Calculated transverse speed of sound and Poisson's ratio for 10 crystals of space group Cmmm are tabulated here. Method: MACE-MPA-0, program: MACE 0.3.16.

```
crystal    transverse speed of sound (km/s)  Poisson's ratio
Mg5ZnO6                               5.085            0.223
SnPb3Te4                              1.651            0.274
Ba4TiRuO8                             2.768            0.287
SnPb3Se4                              1.694            0.294
Sc2TaNbO8                             3.933            0.294
SnPb3S4                               1.895            0.295
YCo4Ni                                2.876            0.313
CeNi4Sn                               2.429            0.321
NbRuO4                                3.100            0.368
Fe2Co3Pt                              2.165            0.386
```

Of all entries, Fe2Co3Pt has the highest Poisson's ratio at 0.386, while Mg5ZnO6 has the lowest at 0.223. This table shows no consistent relation between the Poisson's ratio and the transverse speed of sound.